Calculated volume per atom, band gap and density of crystals of space group P2_1/c

Using the unnamed code at the rVV10 level, we have calculated the volume per atom, band gap and density of 12 crystals of space group P2_1/c. The results are collected in the table below.

```
crystal,volume per atom (Å³),band gap (eV),density (g/cm³)
PdSe2,22.780,0.0,6.42
SiTe2,33.817,0.3,4.64
H2SeC4N,12.266,2.6,2.42
SiS2,23.118,2.9,2.21
HCCl2,16.900,4.8,2.06
SiHCl2,22.301,4.4,1.86
H3C8NOF2,10.085,0.9,1.83
ZnH10C10N2Cl4,12.298,2.1,1.83
H3C3S,10.057,1.3,1.68
H9C14NO,9.265,0.4,1.49
H7C11N,9.111,2.0,1.47
H4C5,9.227,2.9,1.28
```

A higher density is, for the most part, accompanied by a larger volume per atom. One exception is H2SeC4N relative to SiHCl2. The density is 2.42 g/cm³ for H2SeC4N and 1.86 g/cm³ for SiHCl2, but the volume per atom of H2SeC4N, 12.266 Å³, is smaller than the 22.301 Å³ of SiHCl2.

The density follows from the mean atomic mass and the volume per atom: their quotient, in u/Å³, multiplied by 1.6605 gives the value in g/cm³. A mean volume per atom of 11.151 Å³ is obtained for the 8 crystals that contain carbon, as opposed to 25.504 Å³ for the rest of the set. SiHCl2 and H3C8NOF2 have nearly the same density (1.86 g/cm³ and 1.83 g/cm³) but clearly different values of the volume per atom (22.301 Å³ and 10.085 Å³). Across the table, the volume per atom spans from 9.111 Å³ in H7C11N up to 33.817 Å³ in SiTe2.